We calculated the Poisson's ratio, transverse speed of sound and band gap of 10 crystals of space group Pmc2_1 with PBEsol, using the unnamed code, and the results are listed below.

| crystal | Poisson's ratio | transverse speed of sound (km/s) | band gap (eV) |
|---|---|---|---|
| Ba2Cl3F | 0.3653 | 1.6 | 4.92 |
| HfTiPb2N4 | 0.3120 | 2.0 | 1.93 |
| MoSnO5 | 0.2504 | 1.6 | 1.24 |
| VCo2WSi2 | 0.2817 | 3.7 | 0.00 |
| Al4RuOs | 0.2949 | 3.3 | 0.00 |
| PtIrSi2 | 0.2972 | 2.8 | 0.00 |
| HfWO5 | 0.2154 | 1.5 | 0.77 |
| NiIrGe2 | 0.3107 | 2.6 | 0.00 |
| CoPtSi2 | 0.2890 | 3.2 | 0.00 |
| PdIrGe2 | 0.3007 | 2.6 | 0.00 |

The highest transverse speed of sound in the table belongs to VCo2WSi2 (3.7 km/s). The lowest transverse speed of sound belongs to HfWO5 (1.5 km/s). On the whole, a larger band gap goes with a lower transverse speed of sound in this table. Expect some exceptions.

Compare HfTiPb2N4 with HfWO5: HfTiPb2N4 has a larger band gap (1.93 eV versus 0.77 eV), and still its transverse speed of sound of 2.0 km/s is higher than the 1.5 km/s of HfWO5. The 3 crystals that contain silicon have a mean transverse speed of sound of 3.2 km/s. For the others the mean is 2.2 km/s.